Crystals with the zinc-blende structure: band gaps

We calculated the band gaps of 16 crystals with the zinc-blende structure with B3LYP. The calculations used PySCF. The table gives the results. We used structures relaxed with PBEsol. The mean atomic mass comes from the chemical formula, not from the calculations.

<table>
<tr><th>crystal</th><th>mean atomic mass (u)</th><th>band gap (eV)</th></tr>
<tr><td>HgTe</td><td>164</td><td>0.000</td></tr>
<tr><td>HgSe</td><td>140</td><td>0.000</td></tr>
<tr><td>InSb</td><td>118</td><td>0.273</td></tr>
<tr><td>GaSb</td><td>96</td><td>0.990</td></tr>
<tr><td>BSb</td><td>66</td><td>1.948</td></tr>
<tr><td>CuCl</td><td>49</td><td>2.346</td></tr>
<tr><td>CdS</td><td>72</td><td>2.380</td></tr>
<tr><td>ZnO</td><td>41</td><td>2.433</td></tr>
<tr><td>AlSb</td><td>74</td><td>2.494</td></tr>
<tr><td>AgCl</td><td>72</td><td>2.555</td></tr>
<tr><td>ZnTe</td><td>96</td><td>2.566</td></tr>
<tr><td>ZnSe</td><td>72</td><td>2.628</td></tr>
<tr><td>GaP</td><td>50</td><td>2.866</td></tr>
<tr><td>GaN</td><td>42</td><td>3.275</td></tr>
<tr><td>ZnS</td><td>49</td><td>3.626</td></tr>
<tr><td>LiCl</td><td>21</td><td>7.772</td></tr>
</table>

In most cases, a larger band gap goes with a lower mean atomic mass. Compare ZnTe with BSb. The band gap of ZnTe is larger, at 2.566 eV against 1.948 eV. But its mean atomic mass is higher, at 96 u against 66 u. For the 3 crystals that contain chlorine, the band gap averages 4.224 eV. The remaining crystals average 1.960 eV.